The table below contains 13 crystals with the fcc structure. For each of them it gives the density and mean nearest-neighbour distance, which were calculated with PET-OMat-S using UPET.

```json
[
  {"crystal": "V", "density (g/cm³)": 6.10, "mean nearest-neighbour distance (Å)": 2.697},
  {"crystal": "Si", "density (g/cm³)": 3.19, "mean nearest-neighbour distance (Å)": 2.745},
  {"crystal": "Pd", "density (g/cm³)": 11.53, "mean nearest-neighbour distance (Å)": 2.788},
  {"crystal": "Au", "density (g/cm³)": 18.23, "mean nearest-neighbour distance (Å)": 2.938},
  {"crystal": "Ga", "density (g/cm³)": 6.14, "mean nearest-neighbour distance (Å)": 2.988},
  {"crystal": "Nb", "density (g/cm³)": 8.14, "mean nearest-neighbour distance (Å)": 2.992},
  {"crystal": "Li", "density (g/cm³)": 0.57, "mean nearest-neighbour distance (Å)": 3.051},
  {"crystal": "Cd", "density (g/cm³)": 8.24, "mean nearest-neighbour distance (Å)": 3.177},
  {"crystal": "In", "density (g/cm³)": 6.93, "mean nearest-neighbour distance (Å)": 3.389},
  {"crystal": "Y", "density (g/cm³)": 4.57, "mean nearest-neighbour distance (Å)": 3.576},
  {"crystal": "Pb", "density (g/cm³)": 10.59, "mean nearest-neighbour distance (Å)": 3.582},
  {"crystal": "Ba", "density (g/cm³)": 3.49, "mean nearest-neighbour distance (Å)": 4.522},
  {"crystal": "Cs", "density (g/cm³)": 1.90, "mean nearest-neighbour distance (Å)": 5.480}
]
```

In this table, the mean nearest-neighbour distance and the density show no clear relation to each other. Au and Nb are a useful pair to compare. Their mean nearest-neighbour distance is nearly equal, 2.938 Å and 2.992 Å, while the density differs clearly, 18.23 g/cm³ and 8.14 g/cm³. Of all crystals in the table, Cs has the largest mean nearest-neighbour distance (5.480 Å) and V the smallest (2.697 Å).